Change in volume per atom and distance to the site's neighbours of point defects in crystals that contain nitrogen

The change in volume per atom and distance to the site's neighbours of 6 point defects in crystals that contain nitrogen are collected here. Each value is the result of a calculation with r2SCAN in VASP.

```
crystal    crystal structure                      defect  change in volume (%)  mean distance to neighbours (Å)
In3P2N                  P3m1  Si-doped, cell of 24 atoms                   4.2                           2.5757
TaNbN2                  Imm2                       25% B                   4.0                           2.2562
YSc2In2N5                R3m                      20% Si                  12.1                           2.8439
AlN                 wurtzite                     5.56% C                   1.0                           1.9589
InN                rock salt                    12.5% Si                   9.8                           2.5049
Zr3HfN4                 Cmmm                     12.5% P                   6.9                           2.4811
```

The change in volume per atom mostly follows the distance to the site's neighbours. A larger distance to the site's neighbours usually comes with a larger change in volume per atom. Si-doped In3P2N and InN with 12.5% Si go against this. Although Si-doped In3P2N has the larger distance to the site's neighbours of the two (2.5757 Å and 2.5049 Å), its change in volume per atom of 4.2 % is smaller than the 9.8 % of InN with 12.5% Si. Splitting the table helps here. The 3 crystals that contain indium have a mean distance to the site's neighbours of 2.6415 Å, the others one of 2.2321 Å.